### Worked example: elastic constant C11, mean nearest-neighbour distance, maximum zone-centre phonon frequency without LO shift and elastic constant C33 of crystals that contain sulfur

For this exercise we calculated the elastic constant C11, mean nearest-neighbour distance, maximum zone-centre phonon frequency without LO shift and elastic constant C33 of 16 crystals that contain sulfur with PET-OMat-S, using UPET, and collected the results in the table.

```
crystal        structure  C11 (GPa)  mean nearest-neighbour distance (Å)  max. phonon at Γ, no LO shift (cm⁻¹)  C33 (GPa)
MnWSeS              P3m1        126                               2.4725                                   325     243.05
Ta3GeS4O           P-6m2         79                               2.3402                                   653     208.13
MgZn2SeS2          I-4m2        103                               2.4123                                   350      80.87
Cd2Hg6Se3S5         P3m1         69                               2.6178                                   259      79.26
Co3Ge2S2            R-3m        184                               2.2697                                   440     210.24
KGdRu2S6          P4/mmm        113                               2.4902                                   596     162.50
ZnCd5Se4S2          P3m1         71                               2.5865                                   277      85.14
LaBiS3              P3m1         73                               2.8339                                   246      60.49
GeSn4Te4S            R3m         55                               2.9721                                   196      29.76
ZnHg3Se3S            R3m         74                               2.5211                                   251      79.02
Zn3Cd3TeSe3S2       P31m         75                               2.4946                                   279      96.35
Mg5Hg2TeS6           R3m         77                               2.5136                                   363      83.64
ZnSnS2              R-3m         83                               2.6795                                   242     106.99
SrCu2S2           I4/mmm        144                               2.5505                                   295     126.43
Mg5TeSe2S2           R3m         67                               2.5423                                   374      76.37
NbCr2AlS6             R3        145                               2.3948                                   367     105.83
```

Crystals with a higher maximum zone-centre phonon frequency without LO shift mostly have a smaller mean nearest-neighbour distance, although this is a tendency rather than a strict rule. A counterexample is found in Mg5TeSe2S2 and MnWSeS: 374 cm⁻¹ against 325 cm⁻¹ in maximum zone-centre phonon frequency without LO shift, so Mg5TeSe2S2 has the higher maximum zone-centre phonon frequency without LO shift, but 2.5423 Å against 2.4725 Å in mean nearest-neighbour distance, so its mean nearest-neighbour distance is larger. Of the crystals in the table, GeSn4Te4S has the largest mean nearest-neighbour distance, 2.9721 Å, and Co3Ge2S2 has the smallest, 2.2697 Å.